Results for films that contain oxygen: ionisation energy, minimum direct gap and electron affinity

This table collects our PBEsol results for the ionisation energy, minimum direct gap and electron affinity of 8 films that contain oxygen. We run all calculations in CP2K 2026.2. All structures have already been relaxed with PBE, and we use them as they are.

\begin{tabular}{lrrrrr}
\hline
crystal & crystal structure & film & ionisation energy (eV) & minimum direct gap (eV) & electron affinity (eV) \\
\hline
Lu2O3(0001) & P-3m1 & 17.3 Å & 6.508 & 3.623 & 2.916 \\
Al2O3(100) & C2/m & 11.6 Å & 6.940 & 4.262 & 2.791 \\
YNbO4(100) & P2\_1 & 5.2 Å & 6.929 & 2.912 & 4.135 \\
MgTi2O5(001) & Cmcm & 15.2 Å & 6.269 & 2.528 & 4.150 \\
Cu2O(111) & Pn-3m & 10.0 Å & 5.039 & 0.424 & 4.614 \\
MgSn2O3(010) & P2\_1/m & 8.0 Å & 4.621 & 1.480 & 3.219 \\
PbAs2O6(11-20) & P-31m & 10.0 Å & 7.140 & 2.628 & 4.512 \\
HfTiO4(010) & Pc & 10.0 Å & 7.419 & 2.976 & 4.455 \\
\hline
\end{tabular}

HfTiO4(010) has the highest ionisation energy in the table, 7.419 eV, and MgSn2O3(010) has the lowest ionisation energy, 4.621 eV. We see ionisation energy and minimum direct gap move together in most rows: a crystal with a higher ionisation energy usually has a larger minimum direct gap. The tendency does not hold for PbAs2O6(11-20) and Lu2O3(0001). Although PbAs2O6(11-20) has the higher ionisation energy of the two, 7.140 eV against 6.508 eV, its minimum direct gap of 2.628 eV is smaller than the 3.623 eV of Lu2O3(0001).